## Results for crystals that contain barium: transverse speed of sound, formation energy and shear modulus

For 11 crystals that contain barium, the transverse speed of sound, formation energy and shear modulus were calculated with PET-OMat-S in UPET 0.3.1. The values are collected in the following table.

<table>
<tr><th>crystal</th><th>structure</th><th>transverse speed of sound (km/s)</th><th>formation energy (eV/atom)</th><th>shear modulus (GPa)</th></tr>
<tr><td>BaPtBi</td><td>P2_13</td><td>1.1</td><td>-0.710</td><td>10.2</td></tr>
<tr><td>BaGa4Ag3</td><td>P4/mmm</td><td>1.5</td><td>-0.192</td><td>14.4</td></tr>
<tr><td>BaMnBiP</td><td>I4/mmm</td><td>1.7</td><td>-0.548</td><td>17.9</td></tr>
<tr><td>BaGa4Au3</td><td>P4/mmm</td><td>1.4</td><td>-0.472</td><td>17.9</td></tr>
<tr><td>Ba2Mg3Hf2Co2</td><td>P2/m</td><td>1.8</td><td>0.144</td><td>19.8</td></tr>
<tr><td>Ba2Mg3Zr2Co2</td><td>P2/m</td><td>2.1</td><td>0.105</td><td>19.9</td></tr>
<tr><td>Ba2Sr2TeSe3</td><td>P4mm</td><td>2.2</td><td>-1.939</td><td>21.5</td></tr>
<tr><td>Ba2Sr2TeSe3</td><td>P4/mmm</td><td>2.2</td><td>-1.939</td><td>21.9</td></tr>
<tr><td>BaGa4Cu3</td><td>P4/mmm</td><td>1.8</td><td>-0.188</td><td>22.0</td></tr>
<tr><td>Ba5SeS4</td><td>C2/m</td><td>2.3</td><td>-2.077</td><td>23.3</td></tr>
<tr><td>BaHfAs2</td><td>R-3m</td><td>2.3</td><td>-1.033</td><td>37.5</td></tr>
</table>

In general, a higher transverse speed of sound goes with a higher shear modulus, although the trend is not strict. The trend does not hold for Ba2Sr2TeSe3 (P4mm) and BaGa4Cu3. Although the transverse speed of sound of Ba2Sr2TeSe3 (P4mm) is higher, at 2.2 km/s compared with 1.8 km/s, its shear modulus is lower: 21.5 GPa against 22.0 GPa. When one element is exchanged for the next member further down its group, as in BaGa4Cu3 1.8 km/s, BaGa4Ag3 1.5 km/s, BaGa4Au3 1.4 km/s, the transverse speed of sound drops each time. The mean transverse speed of sound is 2.2 km/s among the 3 crystals that contain selenium and 1.7 km/s among the others.